Here we look at 12 crystals with the Heusler structure. For each one, the Fermi velocity and net spin moment per atom were computed with LDA, using SIESTA, and the results are collected in the table. The geometry of each crystal comes from an earlier relaxation with PBEsol, a separate method.

```
crystal  mean Fermi velocity (×10⁵ m/s)  net moment per atom (μB)
MnFe2Si                           1.326                      0.75
ZrCo2Sn                           2.246                      0.44
Mn2AlW                            2.352                      0.22
GaFeCo2                           4.732                      1.21
CrGaCo2                           1.203                      0.75
HfCo2Sn                           2.124                      0.39
MnAlNi2                           4.085                      0.98
FeCo2Ge                           2.097                      1.24
V2MnSi                            2.340                      0.06
MnGaCo2                           1.862                      1.02
MnRh2Sn                           3.898                      1.15
ZrGaCo2                           2.211                      0.06
```

The 3 crystals that contain iron have a mean net spin moment per atom of 1.07 μB. For the others the mean is 0.56 μB. For net spin moment per atom and Fermi velocity, this table shows no clear relation.